## Table of outward shift of the neighbours, maximum shift of a host atom and defect formation energy for point defects in crystals that contain aluminium

This report covers 9 point defects in crystals that contain aluminium. Their outward shift of the neighbours, maximum shift of a host atom and defect formation energy were obtained from r2SCAN calculations carried out with the unnamed plane-wave code.

```
crystal     crystal structure                                                      defect  mean outward shift of neighbours (Å)  max. shift of a host atom (Å)  defect formation energy (eV)
AlIn2AsP2                P3m1   P-on-In antisite (next to 3 As and 1 P), cell of 24 atoms                                -0.049                          0.106                           2.4
Ti3Al2W3C4              P-3m1                  Ti vacancy (6-fold site), cell of 47 atoms                                 0.028                          0.051                           5.9
Al6CoNiCu2               P3m1  Al vacancy (next to 6 Al, 4 Cu and 1 Ni), cell of 29 atoms                                -0.027                          0.102                           2.5
Al2CuIr                  Cmme                 Al vacancy (12-fold site), cell of 31 atoms                                -0.048                          0.263                           2.3
AlGaCu2S4                 I-4                         Cu-on-Al antisite, cell of 32 atoms                                 0.002                          0.090                           2.6
ZrAl3                  I4/mmm                  Al vacancy (site 2 of 3), cell of 39 atoms                                -0.030                          0.105                           2.5
NbAl10Mo                  R-3                         Mo-on-Nb antisite, cell of 48 atoms                                -0.019                          0.026                           0.0
Al4Ga3AsP6                R3m                  Al vacancy (site 4 of 4), cell of 41 atoms                                 0.003                          0.044                           5.4
AlNi                CsCl type                                Al vacancy, cell of 31 atoms                                -0.012                          0.023                           1.4
```

Crystals with a larger maximum shift of a host atom tend to have a smaller outward shift of the neighbours, though this is not a strict rule. The tendency does not hold for the Ti vacancy in Ti3Al2W3C4 and the Al vacancy in AlNi. The maximum shift of a host atom of the Ti vacancy in Ti3Al2W3C4 is larger, 0.051 Å compared with 0.023 Å, but its outward shift of the neighbours, 0.028 Å, is larger than that of the Al vacancy in AlNi, -0.012 Å. The mean maximum shift of a host atom is 0.152 Å among the 3 crystals that contain copper and 0.059 Å among the rest. Sorted from the largest maximum shift of a host atom to the smallest maximum shift of a host atom, the list starts with the Al vacancy in Al2CuIr at 0.263 Å and ends with the Al vacancy in AlNi at 0.023 Å.

The defect energies are for neutral defects, with atoms exchanged with the pure elements.